### Computed densities of states near the Fermi level for crystals that contain silicon

The following table contains calculated values of the densities of states near the Fermi level for 9 crystals that contain silicon. The calculations were performed in Elk with PBE+SOC. Prior to these calculations, all structures were relaxed with PBE. It should be kept in mind that the mean atomic mass follows from the composition and was not calculated.

```
crystal               mean atomic mass (u)  DOS within 0.2 eV of the Fermi level (states/eV per atom)
VRuSi (half-Heusler)                    60                                                       1.52
VNiSi (half-Heusler)                    46                                                       1.34
PrRu2Si2 (I4/mmm)                       80                                                       1.21
TiSi2 (fluorite)                        35                                                       1.14
YRu3SiSn (P-6m2)                        90                                                       0.94
RuSi2 (fluorite)                        52                                                       0.76
CoSi2 (fluorite)                        38                                                       0.35
NiSi (CsCl type)                        43                                                       0.33
WSi2 (I4/mmm)                           80                                                       0.09
```

The highest density of states near the Fermi level in the table belongs to VRuSi (1.52 states/eV per atom). The lowest belongs to WSi2 (0.09 states/eV per atom). The density of states near the Fermi level and the mean atomic mass of these crystals do not appear to be related in any clear way.